For this exercise we take 13 crystals of space group Cmmm that contain oxygen and tabulate their formation energy, density and volume per atom, values that were calculated with PBE using VASP 6.6.1. Only the mean atomic mass does not stem from the calculations, since the formula already determines it.

| crystal | mean atomic mass (u) | formation energy (eV/atom) | density (g/cm³) | volume per atom (Å³) |
|---|---|---|---|---|
| NbTeO | 79 | -1.2199 | 6.943 | 18.85 |
| TaTeO | 108 | -1.1377 | 9.536 | 18.84 |
| Y4TeSeO4 | 63 | -3.0270 | 5.567 | 18.68 |
| HfNb3S4O4 | 54 | -1.7899 | 5.636 | 15.95 |
| Ba3ZrHf2O9 | 67 | -3.3518 | 7.434 | 14.95 |
| Ba3ZrSn2O9 | 59 | -2.5605 | 6.593 | 14.85 |
| BaSr2Sn3O9 | 54 | -2.1827 | 6.367 | 14.13 |
| Y3TaO7 | 51 | -3.3927 | 6.165 | 13.70 |
| TaNb3O8 | 49 | -2.5693 | 6.786 | 11.98 |
| TaW2O8 | 62 | -2.3059 | 8.589 | 11.89 |
| ZrTiO4 | 34 | -3.1900 | 4.734 | 11.87 |
| RuWO4 | 58 | -1.5225 | 8.693 | 11.11 |
| HfV3O8 | 38 | -2.6210 | 5.971 | 10.65 |

There is a general tendency for the volume per atom to be larger in crystals whose mean atomic mass is higher, even if not every pair follows it. One exception is TaW2O8 compared with HfNb3S4O4. Its mean atomic mass of 62 u exceeds the 54 u of HfNb3S4O4, while its volume per atom of 11.89 Å³ is smaller than the 15.95 Å³ of HfNb3S4O4. It should be kept in mind that such calculations cannot tell us whether every one of these crystals can be made. Some are known only on paper.